**Calculated maximum gap near the Fermi level, change in volume per atom and distance to the site's neighbours of point defects in crystals that contain silicon**

For 9 point defects in crystals that contain silicon, I calculated the maximum gap near the Fermi level, change in volume per atom and distance to the site's neighbours with LDA in CP2K 2026.2. The results are in the table below.

| crystal | crystal structure | defect | max. gap near the Fermi level (eV) | change in volume (%) | mean distance to neighbours (Å) |
|---|---|---|---|---|---|
| SiGe | P-3m1 | 6.25% Ga, −1.2% biaxial strain in the (0001) plane | 0.2 | 0.297 | 2.369 |
| Si2GeC | I-42d | As-doped, cell of 32 atoms | 0.2 | −0.311 | 2.378 |
| Si3Ge7 | R3m | P-doped, cell of 30 atoms | 0.2 | −0.530 | 2.373 |
| Si7Ge | P2_1/m | Ga-doped, cell of 32 atoms | 0.2 | 0.427 | 2.366 |
| SiC | R3m | 14.3% N | 0.8 | −1.194 | 1.865 |
| Si7SnC8 | Cm | 6.25% N | 1.3 | −0.320 | 1.959 |
| Si3GeO8 | Cmmm | 8.33% Sb | 2.5 | 4.402 | 2.029 |
| SiGeO4 | I-4 | In-doped, +2.25% biaxial strain in the (001) plane, cell of 24 atoms | 4.0 | 3.298 | 2.006 |
| SiO2 | P4_2/mnm | F-doped, cell of 24 atoms | 4.5 | 4.421 | 1.950 |

Si7SnC8 with 6.25% N and F-doped SiO2 have nearly the same distance to the site's neighbours (1.959 Å and 1.950 Å) but clearly different values of maximum gap near the Fermi level (1.3 eV and 4.5 eV). Crystals with a larger distance to the site's neighbours tend, on the whole, to have a smaller maximum gap near the Fermi level.

This does not hold for In-doped SiGeO4 and SiC with 14.3% N. The distance to the site's neighbours of In-doped SiGeO4 is larger, at 2.006 Å against 1.865 Å, but its maximum gap near the Fermi level is larger, at 4.0 eV against 0.8 eV. The 3 crystals that contain oxygen have a mean maximum gap near the Fermi level of 3.7 eV, the others one of 0.5 eV.